# Maximum atomic spin moment and density of states near the Fermi level for a set of films with (100) faces

Below are 9 films with (100) faces. Their maximum atomic spin moment and density of states near the Fermi level come from revPBE calculations run in SIESTA 5.4.2. These values rest on structures relaxed earlier with PBEsol.

```json
[
  {"crystal": "TiNbO4(100)", "crystal structure": "I-4m2", "film": "7.8 Å", "max. spin moment of an atom (μB)": 0.00, "DOS within 0.2 eV of the Fermi level (states/eV per atom)": 0.2},
  {"crystal": "NbFeO4(100)", "crystal structure": "Cmmm", "film": "13.0 Å", "max. spin moment of an atom (μB)": 3.82, "DOS within 0.2 eV of the Fermi level (states/eV per atom)": 0.4},
  {"crystal": "Mg3Fe3Br2F10(100)", "crystal structure": "–", "film": "10 Å, Br at the surface", "max. spin moment of an atom (μB)": 3.62, "DOS within 0.2 eV of the Fermi level (states/eV per atom)": 0.6},
  {"crystal": "SrFe2O3(100)", "crystal structure": "Cmmm", "film": "5.8 Å", "max. spin moment of an atom (μB)": 3.49, "DOS within 0.2 eV of the Fermi level (states/eV per atom)": 0.6},
  {"crystal": "ZrTiCoSi2(100)", "crystal structure": "I-4m2", "film": "7.5 Å", "max. spin moment of an atom (μB)": 0.78, "DOS within 0.2 eV of the Fermi level (states/eV per atom)": 0.7},
  {"crystal": "Fe4Ni(100)", "crystal structure": "C2/m", "film": "17.2 Å", "max. spin moment of an atom (μB)": 2.94, "DOS within 0.2 eV of the Fermi level (states/eV per atom)": 0.9},
  {"crystal": "FeCoNi(100)", "crystal structure": "I4mm", "film": "6.1 Å", "max. spin moment of an atom (μB)": 3.00, "DOS within 0.2 eV of the Fermi level (states/eV per atom)": 1.0},
  {"crystal": "NiCu(100)", "crystal structure": "C2/m", "film": "16.2 Å", "max. spin moment of an atom (μB)": 0.37, "DOS within 0.2 eV of the Fermi level (states/eV per atom)": 1.1},
  {"crystal": "CrNi3(100)", "crystal structure": "I4/mmm", "film": "3.5 Å", "max. spin moment of an atom (μB)": 3.05, "DOS within 0.2 eV of the Fermi level (states/eV per atom)": 1.4}
]
```

The maximum atomic spin moment is largest for NbFeO4(100) (3.82 μB) and smallest for TiNbO4(100) (0.00 μB). Knowing the maximum atomic spin moment of a crystal in this set says little about its density of states near the Fermi level. Split by whether they contain iron, the crystals give mean maximum atomic spin moments of 3.37 μB (the 5 that do) and 1.05 μB (the rest).